Mean nearest-neighbour distance, effective electron mass and band gap in a set of single layers that contain selenium

This table covers mean nearest-neighbour distance, effective electron mass and band gap for 12 single layers that contain selenium. The numbers come from calculations. They were run in the unnamed plane-wave code with rVV10.

```json
[
  {"crystal": "Ag2WSe4", "mean nearest-neighbour distance (Å)": 2.479, "electron mass (mₑ)": 1.991, "band gap (eV)": 1.1},
  {"crystal": "ScSiSe3", "mean nearest-neighbour distance (Å)": 2.401, "electron mass (mₑ)": 0.650, "band gap (eV)": 1.2},
  {"crystal": "Mo2SeS3", "mean nearest-neighbour distance (Å)": 2.454, "electron mass (mₑ)": 0.517, "band gap (eV)": 1.6},
  {"crystal": "HfIn2Se3", "mean nearest-neighbour distance (Å)": 2.794, "electron mass (mₑ)": 0.491, "band gap (eV)": 0.5},
  {"crystal": "Th2SeS5", "mean nearest-neighbour distance (Å)": 2.544, "electron mass (mₑ)": 0.354, "band gap (eV)": 1.5},
  {"crystal": "Al2Se5", "mean nearest-neighbour distance (Å)": 2.447, "electron mass (mₑ)": 0.320, "band gap (eV)": 1.4},
  {"crystal": "ScSbTe2Se", "mean nearest-neighbour distance (Å)": 2.891, "electron mass (mₑ)": 0.257, "band gap (eV)": 0.9},
  {"crystal": "GeSe", "mean nearest-neighbour distance (Å)": 2.581, "electron mass (mₑ)": 0.203, "band gap (eV)": 1.2},
  {"crystal": "Ga4Se3S", "mean nearest-neighbour distance (Å)": 2.455, "electron mass (mₑ)": 0.169, "band gap (eV)": 1.7},
  {"crystal": "Sb6Te4Se4S", "mean nearest-neighbour distance (Å)": 2.949, "electron mass (mₑ)": 0.107, "band gap (eV)": 0.7},
  {"crystal": "Bi3SbTe5Se", "mean nearest-neighbour distance (Å)": 3.035, "electron mass (mₑ)": 0.093, "band gap (eV)": 0.8},
  {"crystal": "PbAs2Te2Se2", "mean nearest-neighbour distance (Å)": 2.909, "electron mass (mₑ)": 0.087, "band gap (eV)": 0.6}
]
```

There is an inverse trend here. Where the mean nearest-neighbour distance is larger, the effective electron mass is mostly smaller. Not every pair fits. HfIn2Se3 has the larger mean nearest-neighbour distance, 2.794 Å compared with 2.455 Å for Ga4Se3S. Its effective electron mass, 0.491 mₑ, is larger than the 0.169 mₑ of Ga4Se3S. A similar mean nearest-neighbour distance does not mean a similar effective electron mass. Ag2WSe4 has 2.479 Å and Ga4Se3S has 2.455 Å. Yet their effective electron mass values are 1.991 mₑ and 0.169 mₑ.